In a series of PySCF calculations with PBEsol, the maximum atomic spin moments were determined for 16 crystals of three elements, and the table summarizes the outcome. Before these calculations, the crystal structures had been relaxed with PBE. The mean atomic mass listed for each crystal follows from its formula alone and does not come from the calculations.

| crystal | mean atomic mass (u) | max. spin moment of an atom (μB) |
|---|---|---|
| ZnCr2O4 (spinel) | 33.34 | 3.06 |
| MnPtSe2 (P-3m1) | 101.99 | 4.15 |
| GdMn2Sb2 (P-3m1) | 102.13 | 7.21 |
| Fe2Rh2N (P4/mmm) | 66.30 | 2.76 |
| MnCd3O4 (Pm-3m) | 57.02 | 4.94 |
| GdGaGe (P-6m2) | 99.87 | 7.07 |
| Li2CrTe2 (P-4m2) | 64.22 | 4.21 |
| GdCuSn (P6_3mc) | 113.17 | 7.17 |
| YTiSi (P4/nmm) | 54.95 | 0.00 |
| Li2VTe2 (P-4m2) | 64.00 | 3.28 |
| NbCrO4 (Cmmm) | 34.82 | 2.91 |
| MnCr2O4 (spinel) | 31.85 | 4.66 |
| Mn3GaP (Pm-3m) | 53.10 | 3.67 |
| GdTlHg (P6_3/mmc) | 187.41 | 7.54 |
| Gd3SbC (Pm-3m) | 121.10 | 7.45 |
| GdPtBi (half-Heusler) | 187.10 | 7.06 |

The maximum atomic spin moment of GdTlHg, 7.54 μB, is the largest in the set, whereas that of YTiSi, 0.00 μB, is the smallest. The mean atomic mass and the maximum atomic spin moment broadly rise together: crystals whose mean atomic mass is higher usually also have a larger maximum atomic spin moment. Not all crystals follow the trend, as Fe2Rh2N and MnCr2O4 show. The mean atomic mass is higher for Fe2Rh2N (66.30 u versus 31.85 u), but the maximum atomic spin moment of Fe2Rh2N, 2.76 μB, is smaller than that of MnCr2O4, 4.66 μB.